### Transverse speed of sound and mean nearest-neighbour distance of crystals of space group R-3m

This table reports the transverse speed of sound and mean nearest-neighbour distance of 9 crystals of space group R-3m, calculated with PBEsol using VASP 6.6.1.

| crystal | transverse speed of sound (km/s) | mean nearest-neighbour distance (Å) |
|---|---|---|
| YHg | 1.622 | 3.096 |
| Cs4HgP2 | 1.214 | 3.051 |
| AlAg | 2.412 | 2.769 |
| Ti3Co4Pt | 2.643 | 2.397 |
| NaSbO2 | 2.811 | 2.386 |
| Ba2CuClO2 | 1.819 | 2.290 |
| Mg3Zn2O5 | 4.316 | 2.111 |
| BaTiF6 | 2.402 | 1.985 |
| KAsF6 | 1.548 | 1.901 |

The lowest transverse speed of sound is found for Cs4HgP2 (1.214 km/s), the highest transverse speed of sound for Mg3Zn2O5 (4.316 km/s). Within this set, the transverse speed of sound does not follow the mean nearest-neighbour distance in any obvious way. On average, crystals that contain oxygen (3 of them) show a transverse speed of sound of 2.982 km/s, and the others one of 1.974 km/s.